Volume per atom and maximum atomic spin moment for crystals of space group C2

I calculated the volume per atom and maximum atomic spin moment for 10 crystals of space group C2 with PBE, using the unnamed code, and list the results below.

| crystal | volume per atom (Å³) | max. spin moment of an atom (μB) |
|---|---|---|
| Ga4FeAgSe8 | 25.219 | 3.22 |
| KCrP2S7 | 25.158 | 2.61 |
| V2MnNiO7 | 12.249 | 3.77 |
| CsMnAs2Te7 | 40.768 | 2.87 |
| V5O12 | 14.486 | 0.64 |
| KMnP2S7 | 25.387 | 3.46 |
| V2In2S3O3 | 17.050 | 1.37 |
| Fe3RuN | 11.384 | 2.31 |
| YTiTa2O8 | 11.669 | 0.73 |
| V2MnFeO7 | 12.434 | 3.84 |

The maximum atomic spin moment ranges from 0.64 μB for V5O12 to 3.84 μB for V2MnFeO7. For these crystals, volume per atom and maximum atomic spin moment appear unrelated.